The following table gives calculated c-axis thermal expansion coefficient at 300 K and elastic constant C11 for 19 crystals of two elements. The calculations used r2SCAN and were carried out in VASP.

| crystal | structure | c-axis thermal expansion coefficient at 300 K (×10⁻⁶/K) | C11 (GPa) |
|---|---|---|---|
| SiC | wurtzite | 2.4 | 536 |
| SiC | P6_3mc | 2.4 | 524 |
| Al2O3 | R-3c | 5.7 | 506 |
| TaPt | P4/mmm | 5.3 | 497 |
| WSi2 | P6_222 | 5.0 | 464 |
| MoSi2 | P6_222 | 5.4 | 441 |
| AlN | wurtzite | 2.5 | 412 |
| HfO2 | P4_2/nmc | 13.3 | 408 |
| TaRh | P4/mmm | 2.9 | 406 |
| TaPd | P4/mmm | 7.6 | 402 |
| MoP | WC type | 4.8 | 367 |
| VSe | WC type | 10.4 | 244 |
| Al2Cu | I4/mcm | 20.3 | 189 |
| InP | wurtzite | 4.6 | 118 |
| GaSb | wurtzite | 7.2 | 102 |
| InAu2 | I4/mmm | 14.4 | 101 |
| HgS | P3_221 | 23.5 | 29 |
| HgSe | P3_221 | 24.8 | 28 |
| HgTe | P3_221 | 27.6 | 25 |

In most rows, a larger c-axis thermal expansion coefficient at 300 K is paired with a lower elastic constant C11. Treat this as a tendency, not a rule. Al2O3 and TaRh go against this tendency. The c-axis thermal expansion coefficient at 300 K of Al2O3 (5.7 ×10⁻⁶/K) is larger than that of TaRh (2.9 ×10⁻⁶/K), yet its elastic constant C11 (506 GPa) is higher than the elastic constant C11 of TaRh (406 GPa). HfO2 and InP are a further exception. The c-axis thermal expansion coefficient at 300 K is larger for HfO2 (13.3 ×10⁻⁶/K) than for InP (4.6 ×10⁻⁶/K), but the elastic constant C11 does not follow, since 408 GPa for HfO2 is higher than 118 GPa for InP.